## Table of densities of states near the Fermi level for crystals of space group Cmcm

Below are the densities of states near the Fermi level of 6 crystals of space group Cmcm. None of these numbers are measured. They come from PW91 calculations done in GPAW. Before these calculations, the structures had been relaxed with a different method, PBEsol. The average atomic mass is just a consequence of the composition, so it is not an output of the calculations.

```
crystal  DOS within 0.2 eV of the Fermi level (states/eV per atom)  mean atomic mass (u)
CaMoO3                                                        0.45                 36.80
ZrCdH3                                                        0.25                 41.33
CaGa                                                          0.47                 54.90
ZrCoH3                                                        0.49                 30.64
MgAg2                                                         0.32                 80.02
MgMoO3                                                        0.61                 33.65
```

- On the whole, the density of states near the Fermi level goes down as the mean atomic mass goes up: where the mean atomic mass is higher, the density of states near the Fermi level is usually lower.
- CaGa and CaMoO3 are a case where the trend breaks. Although CaGa has the higher mean atomic mass, at 54.90 u versus 36.80 u, its density of states near the Fermi level is higher, at 0.47 states/eV per atom versus 0.45 states/eV per atom.
- At the top end of the density of states near the Fermi level column sits MgMoO3 with 0.61 states/eV per atom. At the bottom end sits ZrCdH3 with 0.25 states/eV per atom.